The table below lists the work function and density of states near the Fermi level of 18 films with (11-20) faces that contain nitrogen, all calculated with PBEsol in VASP.

```
crystal           crystal structure   film  work function (eV)  DOS within 0.2 eV of the Fermi level (states/eV per atom)
TiTaCN(11-20)                   R3m  4.6 Å                 4.0                                                       0.48
Ta2W2CN3(11-20)                P3m1  7.3 Å                 4.6                                                       0.44
ZrNbCN(11-20)                  P3m1  6.2 Å                 3.6                                                       0.53
WMo3N4(11-20)                 P-6m2  5.7 Å                 4.3                                                       0.57
WMoN2(11-20)                  P-6m2  5.7 Å                 4.5                                                       0.40
HfTaCN(11-20)                   R3m  9.5 Å                 3.5                                                       0.30
ZrTi2NbN4(11-20)                R3m  7.7 Å                 3.2                                                       0.51
Ti2N(11-20)                    R-3m  6.0 Å                 3.3                                                       1.05
Ti2NO(11-20)                   R-3m  7.5 Å                 3.2                                                       0.70
Zr2Hf2CN3(11-20)                R3m  4.8 Å                 3.4                                                       0.55
Hf4C3N(11-20)                  R-3m  6.5 Å                 3.3                                                       0.33
ZrV2CN2(11-20)                 P3m1  4.5 Å                 3.7                                                       0.66
HfTiN2(11-20)                 P-6m2  6.0 Å                 4.0                                                       0.51
HfTiCN(11-20)                   R3m  7.8 Å                 3.4                                                       0.29
TaMoCN(11-20)                 P-6m2  4.4 Å                 4.1                                                       0.65
ZnSnN2(11-20)                 P-6m2  3.6 Å                 4.5                                                       0.22
NbVN2(11-20)                   P3m1  4.6 Å                 3.7                                                       0.50
ZrTiN2(11-20)                  R-3m  7.8 Å                 2.8                                                       0.45
```

Of the crystals in the table, Ti2N(11-20) has the highest density of states near the Fermi level, 1.05 states/eV per atom, and ZnSnN2(11-20) has the lowest, 0.22 states/eV per atom. Sorting the crystals by density of states near the Fermi level does not bring any order into the work function.